## Minimum direct gap and layer spacing computed for sheets that contain platinum

Here are 7 sheets that contain platinum. For each I give the minimum direct gap and layer spacing as I calculated them at the LDA level with SIESTA 5.4.2.

\begin{tabular}{lrrr}
\hline
crystal & form & minimum direct gap (eV) & layer spacing (Å) \\
\hline
Pt3Se5S & 2 layers & 0.3 & 4.965 \\
HfPtSe3S & 2 layers & 0.5 & 5.716 \\
PtS2 & 2 layers & 1.0 & 4.503 \\
PtSeS & 2 layers & 0.9 & 4.859 \\
PtSe2 & turned 180°, Se over a deeper Se & 1.1 & 5.298 \\
PtSnSe2S2 & 2 layers & 1.0 & 5.335 \\
Pt2SnSe3S3 & 2 layers & 1.0 & 5.271 \\
\hline
\end{tabular}

HfPtSe3S comes out on top in layer spacing at 5.716 Å, while PtS2 sits at the bottom with 4.503 Å. There is no pattern I can make out linking layer spacing to minimum direct gap for these crystals.